# Crystals of space group P-3m1 that contain oxygen: electronic permittivity and band gap

For this exercise we computed the electronic permittivity and band gap of 7 crystals of space group P-3m1 that contain oxygen with PBE, using VASP, and collected the results in the following table.

| crystal | electronic relative permittivity | band gap (eV) |
|---|---|---|
| Ba3HfTi2O9 | 5.9 | 2.1 |
| AlGaCu2O4 | 5.6 | 1.2 |
| La2O3 | 4.8 | 3.9 |
| Ba3CaNb2O9 | 4.7 | 2.8 |
| MgZn2O3 | 4.5 | 1.7 |
| K3Cr2AgO8 | 3.6 | 2.3 |
| K3AgSe2O8 | 3.0 | 2.1 |

The band gap is largest for La2O3, at 3.9 eV, and smallest for AlGaCu2O4, at 1.2 eV. If you compare the electronic permittivity with the band gap, you will not find a consistent pattern in this table.